Calculations with PET-OMat-S in UPET 0.3.1 supply the formation energy, Young's modulus and bulk modulus of 9 crystals of four elements, which the following table sets side by side.

```json
[
  {"crystal": "Fe12CoNiPt2", "structure": "I4/mmm", "formation energy (eV/atom)": -0.0376, "Young's modulus (GPa)": 160.74, "bulk modulus (GPa)": 163.55},
  {"crystal": "TiTaW2Si4", "structure": "Pmm2", "formation energy (eV/atom)": -0.2168, "Young's modulus (GPa)": 166.13, "bulk modulus (GPa)": 178.90},
  {"crystal": "AlGa2In2N5", "structure": "R3m", "formation energy (eV/atom)": -0.3924, "Young's modulus (GPa)": 204.41, "bulk modulus (GPa)": 145.41},
  {"crystal": "Ti3TaSi6Ge2", "structure": "C2", "formation energy (eV/atom)": -0.4779, "Young's modulus (GPa)": 248.83, "bulk modulus (GPa)": 140.81},
  {"crystal": "Cd2CuAg3I8", "structure": "C2", "formation energy (eV/atom)": -0.5178, "Young's modulus (GPa)": 14.55, "bulk modulus (GPa)": 11.58},
  {"crystal": "Zn4Te2SeS", "structure": "P1", "formation energy (eV/atom)": -0.5796, "Young's modulus (GPa)": 63.24, "bulk modulus (GPa)": 50.56},
  {"crystal": "Mg3HgGe2Se8", "structure": "C2", "formation energy (eV/atom)": -0.6513, "Young's modulus (GPa)": 38.57, "bulk modulus (GPa)": 28.45},
  {"crystal": "Zn4TeSeS2", "structure": "P1", "formation energy (eV/atom)": -0.6656, "Young's modulus (GPa)": 71.15, "bulk modulus (GPa)": 56.63},
  {"crystal": "Zr4Nb2C3N3", "structure": "P3m1", "formation energy (eV/atom)": -1.2096, "Young's modulus (GPa)": 372.96, "bulk modulus (GPa)": 244.70}
]
```

Between Cd2CuAg3I8, at 14.55 GPa, and Zr4Nb2C3N3, at 372.96 GPa, lie the Young's moduli of all the other crystals. Crystals with a higher Young's modulus mostly have a higher bulk modulus as well. Compare Ti3TaSi6Ge2 with Fe12CoNiPt2. The Young's modulus is higher for Ti3TaSi6Ge2, 248.83 GPa against 160.74 GPa, and still the bulk modulus of Ti3TaSi6Ge2 is lower: 140.81 GPa against 163.55 GPa. The mean Young's modulus reaches 57.65 GPa in the 3 crystals that contain selenium and 194.60 GPa in the remaining crystals.